On the density, volume per atom and minimum direct gap of crystals that contain selenium

The following table gathers calculated density, volume per atom and minimum direct gap for 9 crystals that contain selenium. The calculations were performed in VASP 6.6.1 at the LDA level.

| crystal | structure | density (g/cm³) | volume per atom (Å³) | minimum direct gap (eV) |
|---|---|---|---|---|
| Al2SeS | P3m1 | 3.06 | 22.4 | 2.28 |
| Mg4Te3Se | P3m1 | 3.79 | 30.6 | 1.92 |
| SnSeS | I4_1md | 5.28 | 24.1 | 0.47 |
| Cd3Se2S | P3m1 | 5.56 | 26.3 | 0.50 |
| BaCuSeF | P4/nmm | 6.55 | 18.9 | 1.28 |
| ZnHgSeS | R3m | 6.75 | 23.2 | 0.15 |
| MoTeSe | R3m | 7.71 | 21.7 | 1.33 |
| W4SeS7 | R3m | 8.21 | 17.5 | 1.59 |
| WSeS | R3m | 8.93 | 18.3 | 1.88 |

On the whole, crystals with a higher density have a smaller volume per atom, though the tendency is not without exceptions. The tendency does not hold for Cd3Se2S and Al2SeS. Although the density of Cd3Se2S is higher (5.56 g/cm³ as against 3.06 g/cm³), its volume per atom of 26.3 Å³ is larger than the 22.4 Å³ of Al2SeS. With a mean atomic mass of 87.87 u, against 41.25 u for Al2SeS, Cd3Se2S is the denser crystal, and this difference in mass accounts for the result despite the larger volume per atom of Cd3Se2S. Of the crystals in the table, Mg4Te3Se has the largest volume per atom, at 30.6 Å³, and W4SeS7 the smallest, at 17.5 Å³.